Using Quantum ESPRESSO with LDA, the band gaps were calculated for 8 crystals of space group Pmmn. The table below shows what came out. These calculations did not relax the structures themselves. The structures had already been relaxed with PBE+D3(BJ). The mean atomic mass in the table comes from the formula of each crystal, not from the calculations.

| crystal | mean atomic mass (u) | band gap (eV) |
|---|---|---|
| HfBrN | 91 | 2.08 |
| HfNCl | 76 | 2.13 |
| WMoS4 | 68 | 0.72 |
| TiIN | 63 | 0.00 |
| TiBrO | 48 | 0.00 |
| VMoS4 | 46 | 0.00 |
| VClO | 34 | 0.00 |
| AlClO | 26 | 5.45 |

On average, the band gap is 2.53 eV for the 3 crystals that contain chlorine and 0.56 eV for all the others. The mean atomic mass and the band gap show no clear connection in these results.